Below are maximum gap near the Fermi level and maximum shift of a host atom of 10 point defects in crystals that contain selenium, calculated with PBE+D3(BJ) using VASP 6.6.1.

| crystal | crystal structure | defect | max. gap near the Fermi level (eV) | max. shift of a host atom (Å) |
|---|---|---|---|---|
| SnSeS | P3m1 | S-on-Se antisite (site 2 of 2), cell of 24 atoms | 0.45 | 0.0 |
| WMo3Se4S4 | Pm | Se-on-S antisite (site 2 of 4), cell of 24 atoms | 0.71 | 0.0 |
| MoSeS | P-6m2 | Li interstitial, cell of 37 atoms | 0.41 | 1.4 |
| Se | P3_221 | Cu interstitial, cell of 28 atoms | 0.29 | 0.4 |
| In4Se3S | P3m1 | Li interstitial, cell of 33 atoms | 0.37 | 0.2 |
| ZrSe2 | CdI2 type | F interstitial, +0.75% biaxial strain in the (0001) plane, cell of 28 atoms | 0.53 | 0.8 |
| Ga7InSe8 | Cm | Ga vacancy (site 2 of 7), cell of 31 atoms | 0.40 | 1.1 |
| W2Se3S | P3m1 | Se-on-W antisite (next to 6 Se), cell of 24 atoms | 0.29 | 0.2 |
| W3MoSe2S6 | P3m1 | Li interstitial, cell of 37 atoms | 0.48 | 0.1 |
| Mo4Se3S5 | P3m1 | Se vacancy (site 1 of 3), cell of 35 atoms | 0.21 | 0.0 |

For the 7 entries that contain sulfur, the mean maximum shift of a host atom comes to 0.3 Å, while the rest come to 0.8 Å. In this table, maximum gap near the Fermi level and maximum shift of a host atom show no clear relation.